Table of density, volume per atom and formation energy for a set of crystals that contain nitrogen

This table brings together the density, volume per atom and formation energy of 12 crystals that contain nitrogen. The numbers come from calculations with PET-OMat-S in UPET 0.3.1. The mean atomic mass in the table is not a calculated result but follows directly from each formula.

| crystal | structure | density (g/cm³) | volume per atom (Å³) | formation energy (eV/atom) | mean atomic mass (u) |
|---|---|---|---|---|---|
| LaN | rock salt | 6.79 | 18.7 | -1.3741 | 76 |
| Sc3InN | Pm-3m | 4.89 | 17.9 | -1.1517 | 53 |
| Ga2PN | Cm | 4.81 | 15.9 | -0.2991 | 46 |
| HfMo2N | Cmmm | 10.96 | 14.6 | -0.4998 | 96 |
| BaMgTa2N4 | I-4m2 | 8.78 | 13.7 | -0.3838 | 72 |
| AlGaIn2N4 | I-4 | 5.92 | 13.4 | -0.4499 | 48 |
| YNbN2 | P6_3/mmc | 7.07 | 12.3 | -1.4857 | 52 |
| ScInN2 | Pm | 6.35 | 12.3 | -0.8238 | 47 |
| Al6AsN5 | Cm | 3.46 | 12.3 | -1.0558 | 26 |
| ScAl2N3 | Cm | 3.34 | 11.7 | -1.4865 | 23 |
| Sc3Ga2N5 | R-3m | 5.27 | 10.8 | -1.1697 | 34 |
| Ga4InN5 | R-3m | 7.39 | 10.4 | 0.0554 | 46 |

The volume per atom spans from 10.4 Å³ for Ga4InN5 up to 18.7 Å³ for LaN. There is a general tendency for a larger volume per atom to come with a higher mean atomic mass, with some exceptions. Not every crystal fits, though. YNbN2 has a mean atomic mass of 52 u against 46 u for Ga2PN, but its volume per atom, at 12.3 Å³, is smaller than the 15.9 Å³ of Ga2PN.